## Table of density of states near the Fermi level, density and lattice parameter a for crystals of space group P4mm that contain iodine

The values below are calculated, not measured. They give the density of states near the Fermi level, density and lattice parameter a of 10 crystals of space group P4mm that contain iodine, from rev-vdW-DF2 runs in VASP 6.6.1. A calculated result does not mean the crystal can be made. Some of the crystals here are known only on paper.

```json
[
  {"crystal": "GaInPI", "DOS within 0.2 eV of the Fermi level (states/eV per atom)": 0.443, "density (g/cm³)": 5.24, "a (Å)": 3.651},
  {"crystal": "Sb4PI", "DOS within 0.2 eV of the Fermi level (states/eV per atom)": 0.504, "density (g/cm³)": 6.03, "a (Å)": 3.881},
  {"crystal": "Fe2AsI", "DOS within 0.2 eV of the Fermi level (states/eV per atom)": 0.615, "density (g/cm³)": 6.59, "a (Å)": 3.589},
  {"crystal": "ScInPI", "DOS within 0.2 eV of the Fermi level (states/eV per atom)": 0.100, "density (g/cm³)": 4.40, "a (Å)": 3.688},
  {"crystal": "Fe2SeI2O", "DOS within 0.2 eV of the Fermi level (states/eV per atom)": 0.926, "density (g/cm³)": 6.15, "a (Å)": 3.820},
  {"crystal": "W4PI", "DOS within 0.2 eV of the Fermi level (states/eV per atom)": 0.682, "density (g/cm³)": 13.58, "a (Å)": 3.215},
  {"crystal": "AlInPI", "DOS within 0.2 eV of the Fermi level (states/eV per atom)": 0.361, "density (g/cm³)": 4.59, "a (Å)": 3.602},
  {"crystal": "GeSnI2O2", "DOS within 0.2 eV of the Fermi level (states/eV per atom)": 0.379, "density (g/cm³)": 5.92, "a (Å)": 3.729},
  {"crystal": "V2TeI2O", "DOS within 0.2 eV of the Fermi level (states/eV per atom)": 0.910, "density (g/cm³)": 6.13, "a (Å)": 3.870},
  {"crystal": "InFePI", "DOS within 0.2 eV of the Fermi level (states/eV per atom)": 0.840, "density (g/cm³)": 5.48, "a (Å)": 3.087}
]
```

Knowing the lattice parameter a of a crystal here does not tell us much about its density of states near the Fermi level. Sb4PI and V2TeI2O are close in lattice parameter a, with 3.881 Å and 3.870 Å. In density of states near the Fermi level they are far apart, at 0.504 states/eV per atom and 0.910 states/eV per atom. Of the crystals here, 3 contain oxygen. For them the mean lattice parameter a is 3.806 Å, against 3.530 Å for the others. Of all crystals here, Sb4PI has the largest lattice parameter a. Its value is 3.881 Å. The smallest lattice parameter a belongs to InFePI, with 3.087 Å.